## Volume per atom, density and minimum direct gap across crystals that contain sulfur

The table below lists volume per atom, density and minimum direct gap for 9 crystals that contain sulfur. These are calculated values, obtained with rev-vdW-DF2 using Quantum ESPRESSO 7.5.

| crystal | structure | volume per atom (Å³) | density (g/cm³) | minimum direct gap (eV) |
|---|---|---|---|---|
| BeS | NiAs type | 12.337 | 2.764 | 3.5 |
| Cs2S | rutile | 53.404 | 3.087 | 0.9 |
| Sn2Pb2Se3S | Pm | 27.910 | 6.848 | 0.8 |
| Mo4Se7S | R3m | 20.274 | 6.612 | 1.3 |
| GeSnS2 | P4/nmm | 23.669 | 4.481 | 0.4 |
| Hf4TiSnS12 | P-1 | 21.909 | 5.327 | 0.3 |
| ZrSn3S8 | C2/m | 23.083 | 4.219 | 0.7 |
| SiS2 | Ibam | 24.290 | 2.101 | 2.9 |
| Pb2SO | P-4m2 | 22.967 | 8.359 | 0.4 |

For these crystals, knowing the density does not help much in guessing the volume per atom. Density is the mean atomic mass divided by the volume per atom. With the mass in u and the volume in Å³, multiply by 1.6605 to get g/cm³. Of all the entries, Cs2S comes out with the largest volume per atom (53.404 Å³) and BeS with the smallest (12.337 Å³).